Using MACE with MACE-MPA-0, I obtained Poisson's ratio, longitudinal speed of sound and shear modulus for 12 crystals of four elements. These are listed in the table.

| crystal | Poisson's ratio | longitudinal speed of sound (km/s) | shear modulus (GPa) |
|---|---|---|---|
| GaInBiP (P3m1) | 0.3781 | 3.07 | 10.8 |
| GaAu2BiO4 (P-3m1) | 0.4091 | 3.51 | 18.7 |
| Pb6Te4SeS (Cmmm) | 0.2825 | 2.89 | 19.6 |
| SrEuTeSe (R3m) | 0.2326 | 3.61 | 25.4 |
| Si2CSO (Cc) | 0.1764 | 6.55 | 40.8 |
| EuSnSO2 (P4/mmm) | 0.2614 | 4.99 | 52.1 |
| B3SbAsP (Imm2) | 0.3220 | 6.95 | 62.8 |
| ScGaIn2O6 (P-6m2) | 0.3166 | 6.39 | 63.4 |
| AlInCO (P6_3mc) | 0.3200 | 6.80 | 66.1 |
| CoPtIr2Si4 (Pm) | 0.3046 | 5.35 | 89.2 |
| NbCr2WN2 (P4mm) | 0.3265 | 6.05 | 96.5 |
| CrWMoN3 (P3m1) | 0.3086 | 7.47 | 167.3 |

On the whole, a higher longitudinal speed of sound goes with a higher shear modulus in this table. This does not hold for B3SbAsP and NbCr2WN2. Although B3SbAsP has the higher longitudinal speed of sound (6.95 km/s against 6.05 km/s), its shear modulus of 62.8 GPa is lower than that of NbCr2WN2, 96.5 GPa.